**Table of band gaps: crystals that contain cadmium**

I computed the band gaps for 9 crystals that contain cadmium with r2SCAN, using Quantum ESPRESSO, and collect the results in the following table. The structures used here had already been relaxed with PBEsol. I did not calculate the mean atomic mass. It is fixed by the chemical formula alone.

| crystal | mean atomic mass (u) | band gap (eV) |
|---|---|---|
| CdAg3 (Pnnm) | 109.00 | 0.0 |
| CdTiO3 (R3c) | 41.65 | 3.0 |
| MgCdHF3 (Cmcm) | 32.45 | 4.8 |
| ZnCdHgS3 (P3m1) | 79.09 | 0.8 |
| HfCdO3 (R3c) | 67.78 | 2.9 |
| Cd3N (P-6m2) | 87.81 | 0.0 |
| MgZnCdHgS4 (P3) | 66.37 | 1.5 |
| CdPtH6 (R-3) | 39.19 | 1.3 |
| CdZnS2 (R3m) | 60.48 | 1.8 |

The mean atomic mass and the band gap tend to move in opposite directions: where the mean atomic mass is higher, the band gap is mostly smaller. The tendency does not hold for HfCdO3 and CdPtH6: although the mean atomic mass of HfCdO3 (67.78 u) is higher than that of CdPtH6 (39.19 u), the band gap of HfCdO3 (2.9 eV) is larger than that of CdPtH6 (1.3 eV).